Density and mean nearest-neighbour distance computed for crystals of space group Cmmm

The table lists the density and mean nearest-neighbour distance of 14 crystals of space group Cmmm, calculated with optB88-vdW in SIESTA.

```
crystal     density (g/cm³)  mean nearest-neighbour distance (Å)
TiNbO4                  5.0                                1.998
ZrTi2TaSi4              6.1                                2.639
YRu2ReSi2               8.9                                2.571
Mg3ZnO4                 4.3                                2.124
ZrNbNi4Si4              6.5                                2.387
CuBiH4                  6.6                                1.779
ZrTi2NbSi4              5.0                                2.643
MnFe3                   8.2                                2.437
Zn2PbO4                 7.2                                2.007
Sc2AlInN4               5.3                                2.189
WSi                    11.8                                2.565
ZrTi2VSi4               4.7                                2.600
IrRuO4                  9.2                                1.964
YFe2ReSi2               8.1                                2.504
```

The mean nearest-neighbour distance is largest for ZrTi2NbSi4, at 2.643 Å, and smallest for CuBiH4, at 1.779 Å. Knowing the mean nearest-neighbour distance of a crystal in this table tells little about its density. The series ZrTi2VSi4 2.600 Å, ZrTi2NbSi4 2.643 Å, ZrTi2TaSi4 2.639 Å changes only one element down a group. The mean nearest-neighbour distance rises at some steps and falls at others.